**Crystals of space group Pmc2_1: maximum atomic spin moment, formation energy and volume per atom**

This table reports calculated maximum atomic spin moment, formation energy and volume per atom for 10 crystals of space group Pmc2_1. The calculations were made with PBE+U in VASP.

\begin{tabular}{lrrr}
\hline
crystal & max. spin moment of an atom (μB) & formation energy (eV/atom) & volume per atom (Å³) \\
\hline
Zn3NiGe2O8 & 1.8 & -1.82 & 11.47 \\
CsScV2O7 & 0.0 & -2.70 & 13.27 \\
RbTa2FeO7 & 4.2 & -2.77 & 13.84 \\
KNb2VO7 & 1.9 & -2.79 & 13.84 \\
RbNb2NiO7 & 1.8 & -2.37 & 14.21 \\
K2VCrF10 & 2.0 & -3.02 & 15.73 \\
RbKMn2F10 & 3.0 & -2.77 & 16.01 \\
RbKCr2F10 & 2.0 & -2.88 & 16.26 \\
MnTl4AgF9 & 3.0 & -2.14 & 19.24 \\
MnTl4BiF9 & 4.7 & -2.40 & 19.35 \\
\hline
\end{tabular}

- A larger maximum atomic spin moment usually goes together with a larger volume per atom in this table.
- Compared with RbKCr2F10, RbTa2FeO7 has a larger maximum atomic spin moment, 4.2 μB against 2.0 μB. Its volume per atom, however, is smaller: 13.84 Å³ for RbTa2FeO7 and 16.26 Å³ for RbKCr2F10.
- At 4.7 μB, the maximum atomic spin moment of MnTl4BiF9 is the largest in the set. The smallest maximum atomic spin moment belongs to CsScV2O7, with 0.0 μB.
- Taking the 3 crystals that contain vanadium as a group, I obtain a mean maximum atomic spin moment of 1.3 μB, against 2.9 μB for all other entries.